For each of 9 films with (100) faces, the density of states near the Fermi level and surface energy were calculated with PBE in Quantum ESPRESSO 7.5 and entered in the table below.

| crystal | crystal structure | film | DOS within 0.2 eV of the Fermi level (states/eV per atom) | surface energy (J/m²) |
|---|---|---|---|---|
| Ti2N(100) | rutile | 12.4 Å | 0.89 | 2.79 |
| Hf3NbN4(100) | C2/m | 5.2 Å | 0.77 | 2.77 |
| TiNbP2(100) | Imm2 | 5.0 Å | 0.81 | 2.32 |
| TaNi3(100) | Pmmn | 6.4 Å | 0.46 | 2.21 |
| TiNi(100) | Cmcm | 5.6 Å | 1.17 | 2.08 |
| NiCu2(100) | C2/m | 11.4 Å | 0.95 | 1.99 |
| CoNiSi2(100) | Pmn2_1 | 9.5 Å | 0.43 | 1.98 |
| Y2BiO2(100) | I4/mmm | 9.7 Å | 0.20 | 0.90 |
| MgZr2TiBi2(100) | Immm | 8.3 Å | 0.93 | 0.90 |

Ordering the crystals by surface energy does not bring the density of states near the Fermi level into any recognisable order. For NiCu2(100) and CoNiSi2(100) the surface energy is nearly equal (1.99 J/m², 1.98 J/m²), while the density of states near the Fermi level differs markedly (0.95 states/eV per atom, 0.43 states/eV per atom).